Below are 11 crystals that contain zinc with their elastic constant C44, bulk modulus and transverse speed of sound, as calculated using the unnamed code with r2SCAN.

```
crystal	structure	C44 (GPa)	bulk modulus (GPa)	transverse speed of sound (km/s)
Ac2ZnSn	Heusler	25.61	47	1.5
ZnO	rock salt	95.58	193	3.3
TiZn3	Cu3Au type	85.20	113	2.6
HfZn3Ga3	R-3m	37.54	88	2.6
ZnO	zinc blende	66.94	150	2.7
ZnSnP2	I-42d	57.15	74	3.1
Ti3Zn	Cu3Au type	62.35	116	3.2
Zn5HgTe5S	P3m1	18.61	50	1.9
ZnGaAu	half-Heusler	16.11	97	1.0
TiZn2	cubic Laves	81.34	119	3.4
ZnAl2O4	spinel	148.52	213	4.9
```

The highest elastic constant C44 in the table belongs to ZnAl2O4 (148.52 GPa), the lowest to ZnGaAu (16.11 GPa). By and large, transverse speed of sound increases along with elastic constant C44 across these crystals. One exception: TiZn3 has the higher elastic constant C44 (85.20 GPa against 62.35 GPa for Ti3Zn), yet its transverse speed of sound (2.6 km/s) is lower than that of Ti3Zn (3.2 km/s).